Each row of the table is one of 20 crystals of space group Fm-3m. The bulk modulus and Poisson's ratio are given for each. The calculations used PET-OMat-S and were run in UPET 0.3.1.

| crystal | bulk modulus (GPa) | Poisson's ratio |
|---|---|---|
| Sc6TlSnB2 | 83.65 | 0.20 |
| Zn6Mo | 89.76 | 0.25 |
| Sr2GaSbO6 | 146.41 | 0.25 |
| Cs2PtCl6 | 11.61 | 0.26 |
| K2PtCl6 | 13.13 | 0.26 |
| Co7Ni | 170.36 | 0.26 |
| Rb2PtCl6 | 13.19 | 0.27 |
| HfVF6 | 74.18 | 0.31 |
| BaSrRu2O6 | 152.88 | 0.31 |
| Sr2VSbO6 | 151.22 | 0.31 |
| Zn2Ni6C | 179.41 | 0.31 |
| Na3Bi | 18.84 | 0.32 |
| Cs2InAgBr6 | 22.31 | 0.33 |
| La2TiVO6 | 177.06 | 0.34 |
| Li3Cd | 22.03 | 0.35 |
| Cu7Ge | 123.87 | 0.35 |
| Al7Ag | 74.48 | 0.37 |
| K2CoAgF6 | 49.59 | 0.37 |
| Ti6AgAu | 116.90 | 0.40 |
| BaLaNi2S6 | 83.05 | 0.40 |

In this table, knowing the Poisson's ratio of a crystal tells you little about its bulk modulus. The two are not clearly linked. A word of caution. These calculations do not show whether a crystal can be made. Some of the crystals here exist only on paper.